Calculated substitution energy, distance to the site's neighbours and change in volume per atom for point defects in crystals that contain aluminium

Below are the substitution energy, distance to the site's neighbours and change in volume per atom of 7 point defects in crystals that contain aluminium, all calculated with PET-OMat-S in UPET.

```
crystal,crystal structure,defect,substitution energy (eV),mean distance to neighbours (Å),change in volume (%)
AlRu,CsCl type,"Cd-doped, cell of 32 atoms",0.94,2.757,1.55
Al2O3,R-3c,"Ga-doped, cell of 40 atoms",3.17,2.002,0.94
AlGa3As2N2,P3m1,"Se-doped, cell of 32 atoms",-0.63,2.469,0.52
AlInSbP,Pmm2,"Si-doped, cell of 32 atoms",1.22,2.537,0.43
HfAl3,I4/mmm,"Ga-doped, cell of 32 atoms",-0.03,2.901,0.02
BaCaAl8,Cmmm,"K-doped, cell of 40 atoms",1.36,3.499,-0.52
TaNbAl6,P4/mmm,"W-doped, cell of 32 atoms",1.09,2.819,-0.74
```

There is a tendency for a larger change in volume per atom to come with a smaller distance to the site's neighbours. Compare Cd-doped AlRu with Se-doped AlGa3As2N2. The change in volume per atom of Cd-doped AlRu is larger (1.55 % against 0.52 %), and still its distance to the site's neighbours of 2.757 Å is larger than that of Se-doped AlGa3As2N2, which is 2.469 Å. K-doped BaCaAl8 has the largest distance to the site's neighbours in the table, at 3.499 Å, and Ga-doped Al2O3 the smallest, at 2.002 Å.